# Densities of states near the Fermi level in crystals of space group R-3m

I calculated the densities of states near the Fermi level of 9 crystals of space group R-3m with PBE, using FLEUR MaX-R8.1, and the table lists the results. I did not calculate the mean atomic mass: it follows from the formula alone.

| crystal | mean atomic mass (u) | DOS within 0.2 eV of the Fermi level (states/eV per atom) |
|---|---|---|
| Cu2AgPt | 107.5 | 0.38 |
| RhRu | 102.0 | 1.06 |
| Cu3Ag3Sn2 | 94.0 | 0.24 |
| Zn6InBi | 89.5 | 0.36 |
| NiAg | 83.3 | 1.06 |
| CoRh | 80.9 | 1.48 |
| Zn2Cu3 | 64.3 | 0.27 |
| TaNb4N5 | 62.3 | 0.48 |
| ZrTi3N4 | 36.4 | 0.41 |

Sorting the crystals by mean atomic mass brings no clear order into their density of states near the Fermi level. Of the crystals listed, CoRh has the highest density of states near the Fermi level, 1.48 states/eV per atom, and Cu3Ag3Sn2 the lowest, 0.24 states/eV per atom. Among the crystals that contain copper, 3 in all, the density of states near the Fermi level averages 0.30 states/eV per atom. The remaining crystals average 0.81 states/eV per atom.